The table lists the band gap and mean nearest-neighbour distance of 9 single layers. All values were calculated with PBE+D3 in VASP 6.6.1.

| crystal | band gap (eV) | mean nearest-neighbour distance (Å) |
|---|---|---|
| CdBr2 | 3.3 | 2.81 |
| CdSnS3 | 0.0 | 2.56 |
| CdF2 | 3.8 | 2.29 |
| Sb2I3Br2Cl | 2.3 | 2.85 |
| GaInS2 | 1.9 | 2.45 |
| GaInSe2 | 1.5 | 2.58 |
| GaInTe2 | 1.3 | 2.70 |
| Cl | 0.0 | 2.61 |
| As2I3Br2Cl | 2.4 | 2.68 |

The largest mean nearest-neighbour distance in the table is that of Sb2I3Br2Cl, 2.85 Å. The smallest is that of CdF2, 2.29 Å. We find no clear link between the mean nearest-neighbour distance and the band gap here.